Calculated density, minimum direct gap and formation energy for crystals of three elements

Below are density, minimum direct gap and formation energy for 10 crystals of three elements. Every value comes from AM05 calculations done in Quantum ESPRESSO.

```
crystal     structure  density (g/cm³)  minimum direct gap (eV)  formation energy (eV/atom)
TiPdSi   half-Heusler            6.183                      1.6                       -0.70
ZrCoSb   half-Heusler            8.311                      1.8                       -0.79
YGaN2           P-4m2            5.342                      1.8                       -0.79
LaNbO4          P-4m2            6.576                      2.1                       -2.78
ScAlO3            R-3            4.055                      4.7                       -3.16
YNbO4           P-4m2            5.992                      2.1                       -2.92
BaLiBi          P-6m2            5.934                      0.3                       -0.78
In3AsP2         I-4m2            5.039                      0.2                       -0.21
BaLiP           P-6m2            3.914                      0.7                       -0.87
Bi2SeO2        I4/mmm            9.591                      1.4                       -0.97
```

No clear relation between minimum direct gap and density shows up in this table. Bi2SeO2 has the highest density of the set, 9.591 g/cm³, while the lowest density is that of BaLiP, 3.914 g/cm³.